Phosphorus-doped crystals compared by density of states near the Fermi level and substitution energy

The table below lists the density of states near the Fermi level and substitution energy of 13 phosphorus-doped crystals, all calculated with rev-vdW-DF2 in Quantum ESPRESSO.

| crystal | crystal structure | defect | DOS within 0.4 eV of the Fermi level (states/eV per atom) | substitution energy (eV) |
|---|---|---|---|---|
| TaWS4 | P-6m2 | P-doped, cell of 24 atoms | 0.35 | 2.188 |
| TiMoSe2S2 | P3m1 | P-doped, cell of 24 atoms | 0.31 | 1.700 |
| NbWSe2S2 | P-6m2 | P-doped, cell of 24 atoms | 0.49 | 1.659 |
| ZrHf2Te2Se4 | P3m1 | P-doped, cell of 36 atoms | 0.24 | 1.614 |
| TaWSe4 | P-6m2 | P-doped, cell of 24 atoms | 0.38 | 1.296 |
| HfPtTe2S2 | Pm | P-doped, cell of 24 atoms | 0.28 | 1.110 |
| TiMoTe3Se | P3m1 | P-doped, cell of 24 atoms | 0.50 | 0.972 |
| MoSnSe4 | P-6m2 | P-doped, cell of 24 atoms | 0.35 | 0.917 |
| HfPtSe4 | P-3m1 | P-doped, cell of 24 atoms | 0.23 | 0.685 |
| TaPtSe4 | P-3m1 | P-doped, cell of 24 atoms | 0.44 | 0.579 |
| Pt3Se5S | Cm | P-doped, cell of 27 atoms | 0.26 | 0.223 |
| Pt2TeSeS2 | P3m1 | P-doped, cell of 24 atoms | 0.25 | 0.155 |
| PdPtTeS | R3m | P-doped, cell of 28 atoms | 0.48 | −0.086 |

The highest density of states near the Fermi level in the table belongs to P-doped TiMoTe3Se, at 0.50 states/eV per atom, and the lowest to P-doped HfPtSe4, at 0.23 states/eV per atom. Knowing the density of states near the Fermi level of a crystal here tells us little about its substitution energy. The 3 crystals that contain hafnium have a mean density of states near the Fermi level of 0.25 states/eV per atom, the others a mean of 0.38 states/eV per atom.

Here the defects carry no charge, and the energies assume that atoms are exchanged with the pure elements.